Below are the mean nearest-neighbour distance and band gap of 12 films that contain gallium. They were calculated with VASP 6.6.1, using r2SCAN.

```json
[
  {"crystal": "Al2GaInTe3Se(010)", "crystal structure": "Immm", "film": "11.7 Å", "mean nearest-neighbour distance (Å)": 2.8001, "band gap (eV)": 0.00},
  {"crystal": "Al2GaBi3(010)", "crystal structure": "Imm2", "film": "13.5 Å", "mean nearest-neighbour distance (Å)": 2.7471, "band gap (eV)": 0.31},
  {"crystal": "Ga2InSb3(100)", "crystal structure": "I-4m2", "film": "8.9 Å", "mean nearest-neighbour distance (Å)": 2.6849, "band gap (eV)": 0.71},
  {"crystal": "GaRu3(100)", "crystal structure": "I4/mmm", "film": "5.6 Å", "mean nearest-neighbour distance (Å)": 2.5907, "band gap (eV)": 0.00},
  {"crystal": "GaIn2SbAs2(010)", "crystal structure": "Cm", "film": "6.4 Å", "mean nearest-neighbour distance (Å)": 2.5561, "band gap (eV)": 0.55},
  {"crystal": "Al3Ga2Sb4P(11-20)", "crystal structure": "R3m", "film": "8.5 Å", "mean nearest-neighbour distance (Å)": 2.5559, "band gap (eV)": 1.03},
  {"crystal": "AlGaSbAs(11-20)", "crystal structure": "R3m", "film": "8.3 Å", "mean nearest-neighbour distance (Å)": 2.4910, "band gap (eV)": 1.13},
  {"crystal": "AlGaNi2(110)", "crystal structure": "Heusler", "film": "4.1 Å", "mean nearest-neighbour distance (Å)": 2.4657, "band gap (eV)": 0.00},
  {"crystal": "Al2GaAs3(010)", "crystal structure": "Imm2", "film": "12.1 Å", "mean nearest-neighbour distance (Å)": 2.4395, "band gap (eV)": 1.38},
  {"crystal": "Al3Ga2As5(11-20)", "crystal structure": "R3m", "film": "6.0 Å", "mean nearest-neighbour distance (Å)": 2.4368, "band gap (eV)": 0.61},
  {"crystal": "GaIn3P4(010)", "crystal structure": "Cm", "film": "8.1 Å", "mean nearest-neighbour distance (Å)": 2.4332, "band gap (eV)": 1.96},
  {"crystal": "Ga2GeS(110)", "crystal structure": "I-42d", "film": "15.8 Å", "mean nearest-neighbour distance (Å)": 2.4048, "band gap (eV)": 1.22}
]
```

As a tendency, the band gap was smaller for crystals with a larger mean nearest-neighbour distance. Ga2InSb3(100) was an exception when compared with AlGaNi2(110). Its mean nearest-neighbour distance was larger, 2.6849 Å against 2.4657 Å, and yet its band gap was larger, 0.71 eV against 0.00 eV. A similar mean nearest-neighbour distance did not mean a similar band gap: Al3Ga2As5(11-20) and GaIn3P4(010) had 2.4368 Å and 2.4332 Å, yet 0.61 eV and 1.96 eV.